### Point defects in crystals that contain oxygen: maximum gap near the Fermi level and maximum shift of a host atom from calculation

For 12 point defects in crystals that contain oxygen, the maximum gap near the Fermi level and maximum shift of a host atom were computed with rev-vdW-DF2 in VASP 6.6.1, and the results appear in the table.

```
crystal   crystal structure                                      defect  max. gap near the Fermi level (eV)  max. shift of a host atom (Å)
Zn3GeO4                 R3m  Zn vacancy (3-fold site), cell of 31 atoms                               0.622                          1.706
Hg2SO4                 P2/c   O vacancy (site 1 of 2), cell of 27 atoms                               2.040                          1.192
AlHO2                Cmc2_1   O vacancy (4-fold site), cell of 31 atoms                               3.368                          0.051
MgPb3O4                P4mm   O vacancy (4-fold site), cell of 31 atoms                               1.012                          0.147
SnPbO2               P4/nmm                Sn vacancy, cell of 31 atoms                               0.830                          0.286
Mg2H2O3               P-3m1            O interstitial, cell of 29 atoms                               4.105                          0.956
ZnCdH4O4               P2/m   O vacancy (1-fold site), cell of 29 atoms                               2.564                          1.054
WO2                P6_3/mmc            W interstitial, cell of 25 atoms                               0.206                          0.853
MgSn3O4                I4mm         Sn-on-Mg antisite, cell of 32 atoms                               1.176                          0.056
MgSnO2                   Pm  Mg vacancy (site 2 of 3), cell of 23 atoms                               1.105                          0.888
PbO                  P4/nmm                 O vacancy, cell of 31 atoms                               0.397                          0.058
CrBrO                  Pmmn                Cr vacancy, cell of 23 atoms                               0.201                          0.273
```

The largest maximum shift of a host atom belonged to the Zn vacancy in Zn3GeO4 (1.706 Å), the smallest to the O vacancy in AlHO2 (0.051 Å). There was no obvious pattern connecting the maximum shift of a host atom to the maximum gap near the Fermi level in this set.